### Results for crystals that contain gallium, band gaps

For 7 crystals that contain gallium, I calculated band gaps with LDA in GPAW, and the table collects them. The crystal structures had been relaxed with r2SCAN before these calculations. Mean atomic masses are taken from the formulas rather than calculated.

| crystal | structure | mean atomic mass (u) | band gap (eV) |
|---|---|---|---|
| Sc3Al3Ga2P8 | Cmm2 | 38 | 0.728 |
| GaN | R-3m | 42 | 0.923 |
| Al5GaAs6 | Cm | 55 | 1.347 |
| GaInP2 | R3m | 62 | 0.529 |
| AlGa2InSb3P | Pm | 85 | 0.000 |
| NaGa2CuTe4 | I-42m | 92 | 0.000 |
| Ta4V6GaSi | P-3m1 | 94 | 0.000 |

Crystals with a higher mean atomic mass mostly have a smaller band gap, though not in every case. Not every crystal follows the trend. For Al5GaAs6 the mean atomic mass is 55 u, higher than the 38 u of Sc3Al3Ga2P8, and still its band gap (1.347 eV) is larger than that of Sc3Al3Ga2P8 (0.728 eV). Measured band gaps are usually larger than those from LDA.